Point defects in crystals that contain tin: defect formation energy and density of states near the Fermi level

The table below lists the defect formation energy and density of states near the Fermi level of 18 point defects in crystals that contain tin. All values were calculated with PBEsol using GPAW.

\begin{tabular}{lrrrr}
\hline
crystal & crystal structure & defect & defect formation energy (eV) & DOS within 0.4 eV of the Fermi level (states/eV per atom) \\
\hline
SiGe2Sn & R3m & Ge-on-Si antisite (site 2 of 2), cell of 32 atoms & -0.14 & 0.090 \\
Si2Ge3Sn & P3m1 & Sn-on-Si antisite (site 2 of 2), cell of 24 atoms & 0.08 & 0.092 \\
SnGeSiC & R3m & Ge interstitial, cell of 29 atoms & 3.72 & 0.127 \\
Si5Sn & P-3m1 & Si vacancy (site 1 of 5), cell of 35 atoms & 3.01 & 0.160 \\
Si5Ge5SnC & Pm & C-on-Ge antisite (site 1 of 5), cell of 24 atoms & 2.07 & 0.182 \\
Si5GeSnC5 & P3m1 & Si vacancy (site 2 of 5), cell of 35 atoms & 5.75 & 0.191 \\
Si5Ge2SnC4 & Cm & C vacancy (site 2 of 4), cell of 23 atoms & 1.47 & 0.195 \\
Si3Sn & C2/m & Sn-on-Si antisite (site 2 of 3), cell of 32 atoms & -0.34 & 0.196 \\
Sn4Te3S5 & Cm & Te-on-Sn antisite (site 1 of 3), cell of 24 atoms & 0.86 & 0.228 \\
Si2Sn3 & R-3m & Sn vacancy (site 3 of 3), cell of 29 atoms & 1.21 & 0.231 \\
Si5Ge4Sn3C4 & P3m1 & C vacancy (site 1 of 4), cell of 47 atoms & -0.02 & 0.246 \\
Ge11Sn5 & Pmm2 & Sn vacancy (site 2 of 3), cell of 31 atoms & 2.09 & 0.248 \\
Na2AuSn & F-43m & O interstitial, cell of 33 atoms & -1.67 & 0.333 \\
GeSnAsP & Cm & Ge vacancy, cell of 35 atoms & 1.43 & 0.337 \\
Cu2SnBi & P-6m2 & Bi-on-Sn antisite, cell of 32 atoms & 0.18 & 0.366 \\
Co3Sn2S2 & R-3m & Sn vacancy (8-fold site), cell of 27 atoms & 2.10 & 0.535 \\
SnTe2 & Fd-3m & Te vacancy, cell of 23 atoms & 0.37 & 0.566 \\
TiCo2Sn & Heusler & Sn-on-Co antisite, cell of 32 atoms & 3.60 & 0.618 \\
\hline
\end{tabular}

The defect formation energy of the Si vacancy in Si5GeSnC5, 5.75 eV, is the highest in the table, while that of the O interstitial in Na2AuSn, -1.67 eV, is the lowest. Knowing the defect formation energy of a crystal here tells us little about its density of states near the Fermi level.